The effective hole mass and minimum direct gap listed here for 16 crystals that contain oxygen are calculated values. We obtained them with r2SCAN in VASP. Before these calculations, all structures had been relaxed with PBE+D3(BJ). Keep in mind that the mean atomic mass is fixed by the formula alone and is not a calculated result.

| crystal | hole mass (mₑ) | minimum direct gap (eV) | mean atomic mass (u) |
|---|---|---|---|
| BaO (P4/nmm) | 1.643 | 4.211 | 76.7 |
| SrO (P4/nmm) | 1.492 | 3.929 | 51.8 |
| PbO (Pbcm) | 2.147 | 2.649 | 111.6 |
| PbO (P4/nmm) | 2.710 | 2.528 | 111.6 |
| ScGaO3 (P3m1) | 1.057 | 2.249 | 32.5 |
| ZnSnO2 (Imma) | 0.891 | 2.119 | 54.0 |
| MgAl2SiO6 (P-3m1) | 1.313 | 2.071 | 20.2 |
| WMoO4 (Cm) | 0.488 | 1.521 | 57.3 |
| WMoO4 (P-6m2) | 0.493 | 1.471 | 57.3 |
| MgCdSnO3 (P4mm) | 0.671 | 1.445 | 50.6 |
| AgSbO2 (P4mm) | 0.701 | 1.292 | 65.4 |
| CdSnO2 (P2_1/m) | 0.868 | 1.158 | 65.8 |
| CdPbO2 (P2_1/m) | 0.878 | 1.148 | 87.9 |
| ZnCdSnO3 (P4mm) | 0.844 | 1.046 | 57.4 |
| MgCd2Sn3O6 (P4mm) | 0.871 | 0.943 | 58.4 |
| Cd3Sn5O8 (Imm2) | 0.477 | 0.426 | 66.2 |

As a rule, the minimum direct gap is larger where the effective hole mass is larger. This is a tendency, not a strict law. MgCd2Sn3O6 and WMoO4 (Cm) are an example where the tendency fails: the effective hole mass of MgCd2Sn3O6 is larger (0.871 mₑ against 0.488 mₑ), and still its minimum direct gap, 0.943 eV, is smaller than the 1.521 eV found for WMoO4 (Cm). Likewise, the effective hole mass of CdPbO2 (0.878 mₑ) is larger than the effective hole mass of WMoO4 (P-6m2) (0.493 mₑ), whereas the minimum direct gap of CdPbO2 (1.148 eV) is smaller than that of WMoO4 (P-6m2) (1.471 eV).